The table lists density, band gap and volume per atom for 9 crystals that contain rubidium. All values were calculated with PBE+U in SIESTA 5.4.2.

| crystal | structure | density (g/cm³) | band gap (eV) | volume per atom (Å³) |
|---|---|---|---|---|
| Rb3CrF6 | I4/mmm | 3.5 | 3.74 | 19.8 |
| CsRbMnF6 | F-43m | 3.7 | 3.33 | 19.3 |
| RbKNiF6 | F-43m | 3.4 | 2.26 | 15.9 |
| Rb3YF6 | I4/mmm | 3.2 | 5.02 | 23.7 |
| Rb3RuF6 | I4/mmm | 3.8 | 0.22 | 20.3 |
| Rb3MnF6 | I4/mmm | 3.7 | 1.99 | 19.3 |
| Rb2LiFeF6 | P-3m1 | 3.5 | 3.57 | 16.3 |
| Rb2NiF6 | Fm-3m | 3.8 | 2.29 | 16.8 |
| CsRbMnHgF6 | P4_2/mmc | 5.4 | 1.35 | 18.0 |

The highest density is that of CsRbMnHgF6, at 5.4 g/cm³. The lowest density is that of Rb3YF6, at 3.2 g/cm³. Band gap and density tend to move in opposite directions. Where the band gap is larger, the density is mostly lower.

An example that breaks the trend is CsRbMnF6, whose band gap of 3.33 eV is larger than the 2.26 eV of RbKNiF6, but whose density of 3.7 g/cm³ is higher than the 3.4 g/cm³ of RbKNiF6. Split the table by whether the crystals contain manganese. The 3 that do have a mean density of 4.3 g/cm³. The others average 3.5 g/cm³.